PET-OMat-S calculations in UPET give the formation energy and elastic constant C44 shown below for 9 crystals of space group F-43m.

```
crystal   formation energy (eV/atom)  C44 (GPa)
AlAgPtRu                       -0.16       74.8
Li2CuPb                        -0.21       41.9
HfPd5                          -0.39       62.8
LaMgAlAu                       -0.49       13.4
YMgAuPb                        -0.55       16.2
AlCoAgIr                        0.00       73.6
LiMgHgPd                       -0.45       40.6
TiCu4Mo                         0.13       49.0
Li2CuGe                        -0.34       68.7
```

Where the formation energy is higher, the elastic constant C44 is usually higher too. One case against the tendency is Li2CuPb versus HfPd5: formation energy -0.21 eV/atom against -0.39 eV/atom, but elastic constant C44 41.9 GPa against 62.8 GPa, so the elastic constant C44 of Li2CuPb is lower. Averaged over the 3 crystals that contain magnesium, the elastic constant C44 is 23.4 GPa. For the rest it is 61.8 GPa.